Using the unnamed code and r2SCAN+rVV10, we obtained the maximum atomic spin moment and gap between filled and empty levels of 11 point defects in crystals that contain oxygen, listed in the table that follows. The crystal structures had been relaxed with r2SCAN before these calculations.

| crystal | crystal structure | defect | max. spin moment of an atom (μB) | gap between filled and empty levels (eV) |
|---|---|---|---|---|
| MnCO3 | R-3c | O interstitial, cell of 41 atoms | 4.2 | 2.78 |
| BiVO4 | I4_1/a | middle pair of Cl dopants, cell of 24 atoms | 0.7 | 1.13 |
| MnAlO3 | P-1 | Zn-doped, cell of 30 atoms | 3.3 | 0.50 |
| CaV2O5 | Pmmn | In-doped, cell of 32 atoms | 0.8 | 0.23 |
| In2O3 | Pbca | In vacancy (site 1 of 2), cell of 39 atoms | 0.8 | 0.13 |
| Li2CuWMoO8 | P1 | Li vacancy (site 1 of 2), cell of 25 atoms | 0.7 | 0.02 |
| Na2NiO2 | Immm | Na-on-Ni antisite, cell of 35 atoms | 0.2 | 0.02 |
| Lu3GaO6 | R-3 | Cd-doped, cell of 40 atoms | 0.1 | 0.00 |
| SrNi4O8 | R-3m | Pd-doped, cell of 26 atoms | 0.9 | 0.00 |
| CuScO2 | P6_3/mmc | close pair of P dopants, cell of 32 atoms | 0.2 | 0.00 |
| AlCuO2 | P6_3/mmc | Br-doped, cell of 32 atoms | 0.2 | 0.00 |

Broadly, where the maximum atomic spin moment is larger, the gap between filled and empty levels is larger too. One departure concerns Pd-doped SrNi4O8 and BiVO4 (middle pair of Cl dopants). With 0.9 μB, Pd-doped SrNi4O8 has a larger maximum atomic spin moment than BiVO4 (middle pair of Cl dopants) with 0.7 μB, but its gap between filled and empty levels is smaller: 0.00 eV compared with 1.13 eV.